Calculated band gaps of crystals that contain calcium

The following table gives band gaps for 18 crystals that contain calcium. The values were obtained with GLLB-SC, as implemented in GPAW. Before these calculations, all structures had been relaxed with r2SCAN. The mean atomic mass is not a calculated result but follows directly from the formula.

| crystal | structure | mean atomic mass (u) | band gap (eV) |
|---|---|---|---|
| CaC2 | I4/mmm | 21.4 | 3.1 |
| Ca2PI | R-3m | 59.5 | 3.4 |
| Ca3PbF8 | Pm-3m | 40.0 | 8.3 |
| SrCaTe2 | R-3m | 95.7 | 3.3 |
| CaSn2PbO6 | Pmm2 | 58.1 | 3.6 |
| CaP2C | R-3m | 28.5 | 1.5 |
| CaClF | P4/nmm | 31.5 | 9.7 |
| CsCaBr3 | cubic perovskite | 82.5 | 8.1 |
| CaTiO3 | I4/mcm | 27.2 | 4.4 |
| Ca2TeSe | R3m | 71.7 | 5.0 |
| Ca2SiO4 | Pnma | 24.6 | 8.3 |
| CaTe | rock salt | 83.8 | 3.2 |
| CaH2 | Pnma | 14.0 | 5.8 |
| CaHfN2 | R-3m | 61.6 | 2.0 |
| KCaI3 | P4/mbm | 92.0 | 6.8 |
| CaZnSi2O6 | C2/c | 25.8 | 7.4 |
| Ca2MgTe3 | Cc | 81.2 | 5.2 |
| CaAlInTe2S2 | C2 | 71.6 | 3.9 |

No clear link between the mean atomic mass and the band gap is apparent in these data. CaClF shows the largest band gap in the table, 9.7 eV, while CaP2C shows the smallest, 1.5 eV.

Some of these crystals exist only on paper, and calculations of this kind do not show which of them can be made.